## Properties of crystals of space group I-4m2 that contain oxygen: longitudinal speed of sound and shear modulus

The table lists the longitudinal speed of sound and shear modulus of 11 crystals of space group I-4m2 that contain oxygen, as calculated with r2SCAN in the unnamed plane-wave code.

```
crystal     longitudinal speed of sound (km/s)  shear modulus (GPa)
Th2SiGeO8                                  6.0                   58
ZrHfO4                                     6.2                   46
Li2ScInO4                                  6.6                   68
LaNbSi2O8                                  7.6                   68
Sc2AsPO8                                   8.2                   81
Lu2VAsO8                                   6.0                   63
LuNbGe2O8                                  7.1                   89
ZrGeO4                                     7.2                   59
LuNbSi2O8                                  7.9                  105
LaNbSiGeO8                                 7.4                   73
LuNbSiGeO8                                 7.5                   97
```

In general, the shear modulus is higher where the longitudinal speed of sound is higher. One exception is given by LaNbSi2O8 and LuNbGe2O8, with values of longitudinal speed of sound of 7.6 km/s and 7.1 km/s and values of shear modulus of 68 GPa and 89 GPa. Here the crystal with the higher longitudinal speed of sound, LaNbSi2O8, has the lower shear modulus. A second departure is seen between Sc2AsPO8 and LuNbSiGeO8. The longitudinal speed of sound is higher for Sc2AsPO8 (8.2 km/s) than for LuNbSiGeO8 (7.5 km/s), whereas the shear modulus is lower for Sc2AsPO8 (81 GPa) than for LuNbSiGeO8 (97 GPa). Among the listed crystals, 5 contain niobium. Their mean longitudinal speed of sound is 7.5 km/s, compared with 6.7 km/s for the rest.

The synthesis of all of these crystals is not shown to be possible by such calculations. Some exist only on paper.